# Calculation results for crystals that contain oxygen, elastic constant C11, density, elastic constant C12 and elastic constant C33

MACE was used with MACE-MPA-0 to calculate the elastic constant C11, density, elastic constant C12 and elastic constant C33 of 8 crystals that contain oxygen. The table gives the results.

| crystal | C11 (GPa) | density (g/cm³) | C12 (GPa) | C33 (GPa) |
|---|---|---|---|---|
| MgBe3O4 (I-42m) | 272.7 | 2.922 | 133.27 | 215.3 |
| Rb2K2Br2O (I4/mmm) | 25.7 | 2.927 | 7.48 | 31.9 |
| Sr3Ta2SnO9 (P4/mmm) | 287.2 | 7.197 | 65.39 | 271.7 |
| MgZn5O6 (R3) | 188.7 | 5.007 | 108.97 | 194.7 |
| KBa2Ta3O9 (P-3m1) | 273.5 | 8.029 | 107.63 | 261.4 |
| Ce2AlBiO6 (P4/mmm) | 225.3 | 7.276 | 156.93 | 261.1 |
| LuIn2BiO6 (P-3m1) | 210.8 | 7.975 | 124.52 | 195.0 |
| Al2FeRuO6 (R3) | 309.4 | 5.190 | 155.64 | 246.8 |

In elastic constant C11, Al2FeRuO6 leads the table with 309.4 GPa. Rb2K2Br2O comes last with 25.7 GPa. In most pairs of crystals, the one with the higher elastic constant C11 also has the higher elastic constant C33. Al2FeRuO6 and KBa2Ta3O9 break the tendency. With 309.4 GPa, the elastic constant C11 of Al2FeRuO6 is higher than the 273.5 GPa of KBa2Ta3O9. Its elastic constant C33, 246.8 GPa, is lower than the 261.4 GPa of KBa2Ta3O9.